# A survey of volume per atom and band gap in crystals that contain bismuth

The following table gathers calculated values of the volume per atom and band gap for 11 crystals that contain bismuth. All of them come from r2SCAN calculations carried out in the unnamed plane-wave code.

| crystal | structure | volume per atom (Å³) | band gap (eV) |
|---|---|---|---|
| ScPtBi | half-Heusler | 22.76 | 0.00 |
| Ca3TiBi2C | P-6m2 | 25.98 | 0.00 |
| Nb6BiSb | Pm-3 | 18.80 | 0.00 |
| LiCdBi | P4/nmm | 23.74 | 0.00 |
| PtBi2 | CdI2 type | 27.68 | 0.00 |
| Bi4TeSO4 | Cmmm | 19.15 | 0.61 |
| V2BiSbO8 | P422 | 12.23 | 1.01 |
| TaBiP4O10 | Pc | 14.76 | 1.66 |
| AlBiO3 | P6_3/mmc | 12.80 | 1.76 |
| KTi2BiO6 | Fm-3m | 11.79 | 1.95 |
| LiSn2BiO6 | P4/mmm | 13.00 | 2.68 |

The volume per atom and the band gap broadly run against each other: where the volume per atom is larger, the band gap is usually smaller. The tendency breaks down for LiSn2BiO6 and V2BiSbO8: LiSn2BiO6 has the larger volume per atom of the two (13.00 Å³ against 12.23 Å³), yet its band gap (2.68 eV) is larger than that of V2BiSbO8 (1.01 eV).